# The elastic constant C44 and bulk modulus of crystals that contain germanium

For 10 crystals that contain germanium, the elastic constant C44 and bulk modulus were calculated with PBE using the unnamed code, and the results are gathered in the following table.

```
crystal           structure  C44 (GPa)  bulk modulus (GPa)
GeO2               P4_2/mnm      130.1              202.64
TiGeO3     cubic perovskite       75.5              180.74
RuGe                  P2_13      110.0              171.40
MgGeSn2O6                R3       42.4              118.09
Hf3Ge                 Pm-3n       28.3              112.66
Ge3Sn3P8               R-3m        7.8               65.59
Ge2C                  Fd-3m       28.7               59.86
La2Ge              P6_3/mmc       25.1               50.04
GeSn                   R-3m       22.0               42.41
GeO2                 P3_121       33.2               37.89
```

On the whole, crystals with a higher bulk modulus also tend to have a higher elastic constant C44, although the tendency is not without exceptions. Ge3Sn3P8 runs against this tendency: its bulk modulus of 65.59 GPa is higher than that of GeO2 (P3_121) (37.89 GPa), yet its elastic constant C44, 7.8 GPa, is lower than the 33.2 GPa found for GeO2 (P3_121). Averaging the elastic constant C44 separately gives 24.1 GPa for the 3 crystals that contain tin and 61.6 GPa for the rest of the table. Of all the crystals listed, GeO2 (P4_2/mnm) shows the highest elastic constant C44 (130.1 GPa), while the lowest elastic constant C44 belongs to Ge3Sn3P8 (7.8 GPa).